### A table of minimum optical phonon frequency, formation energy and maximum zone-centre phonon frequency without LO shift for crystals of space group Amm2

The table below collects the minimum optical phonon frequency, formation energy and maximum zone-centre phonon frequency without LO shift for 9 crystals of space group Amm2, computed with SevenNet-l3i5+D3(BJ) in SevenNet 0.13.0. As for the mean atomic mass, that's read straight off the formula rather than computed.

| crystal | mean atomic mass (u) | min. optical phonon at Γ (cm⁻¹) | formation energy (eV/atom) | max. phonon at Γ, no LO shift (cm⁻¹) |
|---|---|---|---|---|
| Ba3HfTi2O9 | 55 | 80.5 | -3.2783 | 693.6 |
| BaTi2SnO6 | 45 | 24.4 | -2.7470 | 641.1 |
| KZr2AlO6 | 34 | 42.0 | -2.7858 | 846.1 |
| In4SbAs2P | 95 | 26.5 | -0.1293 | 297.9 |
| BaSrZr2O6 | 50 | -32.6 | -3.2970 | 745.7 |
| Al4SbAs2P | 51 | 55.5 | -0.3380 | 383.3 |
| SrTi2PbO6 | 49 | 60.4 | -2.8006 | 771.8 |
| KZr2BiO6 | 53 | -32.9 | -2.6272 | 742.0 |
| Ga4SbAs2P | 73 | 55.7 | -0.2534 | 328.9 |

There's a trend here: go to a higher maximum zone-centre phonon frequency without LO shift and the formation energy tends to be lower. Not every pair fits. With 846.1 cm⁻¹, KZr2AlO6 has a higher maximum zone-centre phonon frequency without LO shift than Ba3HfTi2O9 (693.6 cm⁻¹), and still its formation energy of -2.7858 eV/atom is higher than that of Ba3HfTi2O9, -3.2783 eV/atom. Split the table into the 6 crystals that contain oxygen and the others, and the mean formation energy is -2.9226 eV/atom for the first group and -0.2402 eV/atom for the second. One thing to keep in mind with this table: the negative frequencies aren't really negative. They're imaginary frequencies written with a minus sign, and an imaginary frequency means the structure isn't stable as it stands.